**Computed work function and surface energy for a set of films that contain tantalum**

The table below lists the work function and surface energy of 12 films that contain tantalum. All values were calculated with LDA in GPAW.

| crystal | crystal structure | film | work function (eV) | surface energy (J/m²) |
|---|---|---|---|---|
| Hf2Ta3(100) | C2/m | 6.9 Å | 3.5 | 2.1 |
| TaVF(010) | Cm | 4.6 Å | 3.9 | 1.8 |
| Ta5VC6(100) | C2/m | 19.8 Å | 4.0 | 1.7 |
| Ta3Nb2(001) | C2/m | 10.3 Å | 4.0 | 2.7 |
| HfTaC2(11-20) | R-3m | 4.8 Å | 4.1 | 4.1 |
| TaMo4(110) | I4/m | 5.0 Å | 4.1 | 3.6 |
| HfTaN2(11-20) | P-6m2 | 9.0 Å | 4.3 | 3.0 |
| TaMoC2(11-20) | P-6m2 | 8.8 Å | 4.4 | 3.5 |
| TaSi2(0001) | P6_222 | 6.5 Å | 4.4 | 2.7 |
| Ta2NbAl9(100) | C2/m | 20.4 Å | 4.5 | 1.9 |
| TaPbSe2(11-20) | P-6m2 | 5.1 Å | 4.7 | 1.1 |
| HfTaSi4(100) | Pmma | 5.4 Å | 4.7 | 1.8 |

Knowing the work function of a crystal in this set says little about its surface energy.